### Calculated values of density, volume per atom and formation energy across crystals that contain lutetium

Using PET-OMAD-S as implemented in UPET, we computed the density, volume per atom and formation energy of 9 crystals that contain lutetium. The table below summarizes these values. The column for mean atomic mass is derived from each formula and does not depend on the calculations. These results do not indicate whether each crystal can be made in practice, and some of the structures exist only on paper.

| crystal | structure | density (g/cm³) | volume per atom (Å³) | formation energy (eV/atom) | mean atomic mass (u) |
|---|---|---|---|---|---|
| LuAl3C3 | P6_3/mmc | 5.787 | 11.967 | -0.30 | 41.7 |
| LuAlGaN3 | Imm2 | 8.415 | 10.317 | -0.95 | 52.3 |
| LuH2 | fluorite | 9.573 | 10.233 | -0.60 | 59.0 |
| LaLuNb2S8 | I-4 | 4.629 | 22.603 | -1.17 | 63.0 |
| LaLuRu6Si4 | P6/mmm | 8.988 | 15.899 | -0.62 | 86.1 |
| CsLuScAsC | P4mm | 4.881 | 29.923 | -0.38 | 88.0 |
| Lu4Sb2AsP | P2/m | 9.034 | 24.110 | -1.11 | 131.2 |
| LuI2 | fluorite | 7.115 | 33.355 | -0.95 | 142.9 |
| Lu4Ag2AuPt | R-3m | 13.003 | 20.875 | -0.73 | 163.5 |

The largest volume per atom in the table belongs to LuI2 (33.355 Å³), and the smallest belongs to LuH2 (10.233 Å³). The volume per atom and the mean atomic mass largely move together, so a larger volume per atom mostly comes with a higher mean atomic mass. An exception is CsLuScAsC: its volume per atom is larger than that of Lu4Ag2AuPt (29.923 Å³ against 20.875 Å³), yet its mean atomic mass is lower (88.0 u against 163.5 u). Another case that runs against the trend involves LuAl3C3 and LuH2. Although the volume per atom of LuAl3C3 is larger (11.967 Å³ versus 10.233 Å³), its mean atomic mass (41.7 u) is lower than that of LuH2 (59.0 u).